## Results for crystals that contain selenium: band gap and formation energy

This table holds the calculated band gap and formation energy of 10 crystals that contain selenium. The calculations were done in GPAW at the r2SCAN+D3(BJ) level. The mean atomic mass in the table is not a calculated result. It follows directly from the formula.

```
crystal      structure  band gap (eV)  formation energy (eV/atom)  mean atomic mass (u)
Zr2TeSeS2           Pm           0.00                      -1.594                 75.52
TiSeS             P3m1           0.00                      -1.452                 52.97
TaNbSeS3          P3m1           0.00                      -1.209                 74.83
Ti2Sn2Se3S5         Pm           0.00                      -0.941                 60.86
ZrSn3Se3S5          P1           0.76                      -0.793                 70.38
Ta2ReSe4S2        P3m1           0.00                      -0.746                103.12
Ta2SnSe4S2        P3m1           0.00                      -0.704                 95.62
ZnHgSe2            R3m           0.32                      -0.516                105.98
Re2W2TeSe7          Pm           0.00                      -0.332                118.37
Bi3SbTe3Se3         Cm           0.38                      -0.304                136.84
```

On the whole, a higher formation energy tends to come with a higher mean atomic mass. An exception: Ti2Sn2Se3S5 has a formation energy of -0.941 eV/atom and Zr2TeSeS2 one of -1.594 eV/atom, so the formation energy of Ti2Sn2Se3S5 is higher. Even so, the mean atomic mass of Ti2Sn2Se3S5 (60.86 u) is lower than that of Zr2TeSeS2 (75.52 u). If you take only the 7 crystals that contain sulfur, the mean formation energy is -1.063 eV/atom, compared with -0.384 eV/atom for the rest. The formation energy is highest for Bi3SbTe3Se3 (-0.304 eV/atom) and lowest for Zr2TeSeS2 (-1.594 eV/atom).